## Exercise: bulk modulus, longitudinal speed of sound and estimated Vickers hardness for a set of crystals that contain gallium

The bulk modulus, longitudinal speed of sound and estimated Vickers hardness of 11 crystals that contain gallium appear in the table that follows. They come from calculations with MACE-MPA-0, carried out in MACE. The mean atomic mass listed here is fixed by the formula and is not part of the computed data.

| crystal | bulk modulus (GPa) | longitudinal speed of sound (km/s) | estimated Vickers hardness (GPa) | mean atomic mass (u) |
|---|---|---|---|---|
| AlGaIn2Sb4 (R3m) | 44.06 | 3.7 | 3.1 | 102 |
| Al2GaIn3Sb6 (P-4m2) | 45.59 | 3.8 | 3.1 | 100 |
| AlGa2Sb3 (I-4m2) | 50.50 | 4.1 | 3.9 | 89 |
| Ga5SbAs4 (Cm) | 56.61 | 4.3 | 4.4 | 77 |
| Ga2In2AsP3 (Cmm2) | 69.56 | 5.0 | 4.9 | 67 |
| Ga5AsP4 (Imm2) | 79.31 | 5.6 | 6.4 | 55 |
| AlGa2BP3N (Pm) | 74.82 | 5.8 | 5.9 | 36 |
| AlGa3InBP6 (P1) | 78.58 | 5.9 | 6.0 | 46 |
| Al3Ga2InP6 (P31m) | 85.88 | 6.5 | 6.3 | 43 |
| GaBPN (P3m1) | 103.50 | 6.5 | 9.0 | 31 |
| GaN (zinc blende) | 153.01 | 6.9 | 14.8 | 42 |

The bulk modulus is highest for GaN (153.01 GPa) and lowest for AlGaIn2Sb4 (44.06 GPa). As a general tendency, where the estimated Vickers hardness is higher, the bulk modulus is higher too. Compare Ga5AsP4 with Al3Ga2InP6. The estimated Vickers hardness of Ga5AsP4 is higher (6.4 GPa against 6.3 GPa), while its bulk modulus is lower (79.31 GPa against 85.88 GPa). The 3 crystals that contain nitrogen have a mean bulk modulus of 110.44 GPa, while the others average 63.76 GPa.